# Results for crystals of space group R-3: volume per atom, density, band gap and formation energy

Below are the calculated volume per atom, density, band gap and formation energy of 16 crystals of space group R-3. The calculations used r2SCAN as implemented in GPAW 26.7.0.

| crystal | volume per atom (Å³) | density (g/cm³) | band gap (eV) | formation energy (eV/atom) |
|---|---|---|---|---|
| MgMn4S6 | 17.7 | 3.73 | 0.00 | -1.0518 |
| TlMo6Te8 | 26.1 | 7.63 | 0.00 | -0.3130 |
| NbAl10W | 15.6 | 4.86 | 0.00 | -0.2281 |
| MgNi4S6 | 14.7 | 4.63 | 0.00 | -0.5348 |
| PdPt3As8 | 18.1 | 9.86 | 0.00 | -0.5322 |
| MnSnO3 | 12.1 | 6.10 | 0.99 | -1.8635 |
| LuScB2S6 | 20.0 | 3.60 | 1.98 | -1.3296 |
| ZnGeO3 | 9.9 | 6.25 | 3.13 | -1.7588 |
| MnZnC2O6 | 9.8 | 4.06 | 3.25 | -1.6562 |
| AlInO3 | 10.5 | 5.98 | 3.32 | -2.4998 |
| MgTiO3 | 10.3 | 3.88 | 4.04 | -3.2252 |
| SnPbB2O6 | 12.1 | 6.10 | 4.10 | -2.1485 |
| SrSnB2O6 | 11.9 | 4.52 | 4.71 | -2.6237 |
| CaZnC2O6 | 10.7 | 3.50 | 4.77 | -2.0103 |
| MgGeO3 | 9.7 | 4.95 | 4.79 | -2.3451 |
| Na3YCl6 | 26.4 | 2.33 | 5.88 | -2.3150 |

- Among these crystals, NbAl10W has the highest formation energy, -0.2281 eV/atom, and MgTiO3 has the lowest, -3.2252 eV/atom.
- As a rule, though not without exceptions, the band gap is smaller for crystals whose formation energy is higher.
- The tendency does not hold for CaZnC2O6 and AlInO3. Although the formation energy of CaZnC2O6 is higher (-2.0103 eV/atom compared with -2.4998 eV/atom), its band gap of 4.77 eV is larger than the 3.32 eV of AlInO3.
- Among the 9 crystals that contain oxygen, the formation energy averages -2.2368 eV/atom. For the remaining crystals, the average is -0.9006 eV/atom.